The table below lists the formation energy, minimum optical phonon frequency and elastic constant C11 of 11 crystals that contain arsenic, all calculated with PET-MAD-S 1.6 in UPET.

\begin{tabular}{lrrr}
\hline
crystal & formation energy (eV/atom) & min. optical phonon at Γ (cm⁻¹) & C11 (GPa) \\
\hline
K2AuAsCl6 (Fm-3m) & -1.229 & -37.8 & 32 \\
BaSn2AsP (P4mm) & -0.298 & 22.7 & 51 \\
Mg2Pb2As3P (R3m) & -0.231 & 26.7 & 78 \\
Ga5In3As4N4 (P3m1) & -0.060 & 28.9 & 123 \\
CaInAs (P6\_3/mmc) & -0.483 & 31.4 & 46 \\
CsSr2AsI2 (P-6m2) & -1.696 & 40.8 & 26 \\
GaIn2SbAs2 (I-4m2) & -0.304 & 44.8 & 92 \\
AlGa5As2N4 (P3m1) & -0.336 & 46.8 & 186 \\
BaCu2AsP (I4mm) & -0.641 & 51.7 & 130 \\
Ga7As6P (R3) & -0.452 & 84.1 & 127 \\
Al2GaAs2P (I-4m2) & -0.591 & 87.9 & 133 \\
\hline
\end{tabular}

Looking down the column, Al2GaAs2P has the highest minimum optical phonon frequency in the table (87.9 cm⁻¹), while K2AuAsCl6 has the lowest (-37.8 cm⁻¹). One trend stands out: when the minimum optical phonon frequency is higher, the elastic constant C11 is in most cases higher too. Not every pair follows it. Compare CsSr2AsI2 and BaSn2AsP: the minimum optical phonon frequency of CsSr2AsI2 is 40.8 cm⁻¹, that of BaSn2AsP is 22.7 cm⁻¹, but for the elastic constant C11 we find 26 GPa for CsSr2AsI2 and 51 GPa for BaSn2AsP, so the elastic constant C11 of CsSr2AsI2 is lower. Here is a simple rule for reading the table: a negative phonon frequency is really an imaginary one. If such a value appears, the structure is not stable in this form.